# Computed density of states near the Fermi level and Fermi velocity for elemental crystals

For 9 elemental crystals, the density of states near the Fermi level and Fermi velocity were calculated with PBEsol in VASP 6.6.1. The values are collected in the following table.

```
crystal        DOS within 0.2 eV of the Fermi level (states/eV per atom)  mean Fermi velocity (×10⁵ m/s)
Hf (P6/mmm)                                                         0.82                            3.69
Lu (fcc)                                                            1.37                            3.70
Nb (Fddd)                                                           1.11                            5.50
Rb (I4_1/amd)                                                       0.88                            6.49
Na (fcc)                                                            0.45                           10.68
In (C2/m)                                                           0.51                           11.36
Sn (Pm-3m)                                                          0.56                           13.38
Ag (I4/mmm)                                                         0.27                           14.06
Ge (Pm-3m)                                                          0.46                           14.24
```

The density of states near the Fermi level and the Fermi velocity tend to move in opposite directions: where the density of states near the Fermi level is higher, the Fermi velocity is mostly lower. Nb and Hf run against this tendency. Nb has the higher density of states near the Fermi level of the two (1.11 states/eV per atom and 0.82 states/eV per atom), while its Fermi velocity is higher (5.50 ×10⁵ m/s and 3.69 ×10⁵ m/s).

Another counterexample is given by Sn and Na. With 0.56 states/eV per atom, the density of states near the Fermi level of Sn is higher than the 0.45 states/eV per atom of Na, whereas the Fermi velocity of Sn, 13.38 ×10⁵ m/s, is higher than that of Na, 10.68 ×10⁵ m/s. Of all entries, Ge shows the highest Fermi velocity and Hf the lowest, with values of 14.24 ×10⁵ m/s and 3.69 ×10⁵ m/s.